### The mean nearest-neighbour distance and longitudinal speed of sound of crystals of space group Pm

The table below lists the mean nearest-neighbour distance and longitudinal speed of sound of 9 crystals of space group Pm, all calculated with PET-OMat-S+D3(BJ) in UPET.

| crystal | mean nearest-neighbour distance (Å) | longitudinal speed of sound (km/s) |
|---|---|---|
| BiSb3Te6 | 3.024 | 2.732 |
| Bi5As3Te6 | 2.914 | 2.911 |
| Cd4Te2SeS | 2.642 | 3.337 |
| In8As5P3 | 2.588 | 4.201 |
| AlInSbAs | 2.575 | 4.220 |
| Zn4Te2SeS | 2.443 | 3.970 |
| Sr2Al3InS8 | 2.383 | 4.767 |
| Hf5GeN8 | 1.999 | 4.870 |
| Si3Ge2SnN8 | 1.777 | 7.453 |

Crystals with a larger mean nearest-neighbour distance tend to have a lower longitudinal speed of sound, though the rule is not without exceptions. One departure from the rule is found in In8As5P3, whose mean nearest-neighbour distance of 2.588 Å is larger than the 2.443 Å of Zn4Te2SeS, while its longitudinal speed of sound of 4.201 km/s is higher than the 3.970 km/s of Zn4Te2SeS.